We look at 11 crystals that contain oxygen. Their volume per atom and effective hole mass were calculated with r2SCAN+D3(BJ)-ATM. The code was the unnamed code.

| crystal | volume per atom (Å³) | hole mass (mₑ) |
|---|---|---|
| ZrHfTiGeO8 (I-4) | 10.29 | 1.8 |
| Zn4SiSnO8 (F-43m) | 10.56 | 2.4 |
| Zr3HfO8 (P1) | 11.26 | 1.9 |
| SrCaTi2O6 (Cmmm) | 11.52 | 1.1 |
| SrCaTi2O6 (Amm2) | 11.68 | 1.2 |
| YTaO4 (C2/c) | 12.18 | 1.9 |
| MgCdO2 (I-42d) | 13.72 | 1.0 |
| MgZn4S3O2 (Imm2) | 16.14 | 0.5 |
| Ag8SO3 (F-43m) | 19.61 | 0.5 |
| Bi4S3O3 (C2) | 21.69 | 0.7 |
| Ag8S3O (F-43m) | 23.69 | 0.6 |

As a rule, a larger effective hole mass comes with a smaller volume per atom. The rule is not strict. The tendency does not hold for YTaO4 and SrCaTi2O6 (Cmmm). The effective hole mass is 1.9 mₑ for YTaO4 and 1.1 mₑ for SrCaTi2O6 (Cmmm). The volume per atom is 12.18 Å³ for YTaO4 and 11.52 Å³ for SrCaTi2O6 (Cmmm), so larger for YTaO4. Bi4S3O3 and MgZn4S3O2 are another exception. The effective hole mass of Bi4S3O3 is larger, 0.7 mₑ against 0.5 mₑ. Yet its volume per atom is larger: 21.69 Å³ against 16.14 Å³. For the 4 crystals that contain sulfur, the mean effective hole mass comes to 0.6 mₑ. For all other crystals, it comes to 1.6 mₑ. A caveat: calculations of this kind cannot tell us if every crystal here can be made. Some are known only on paper.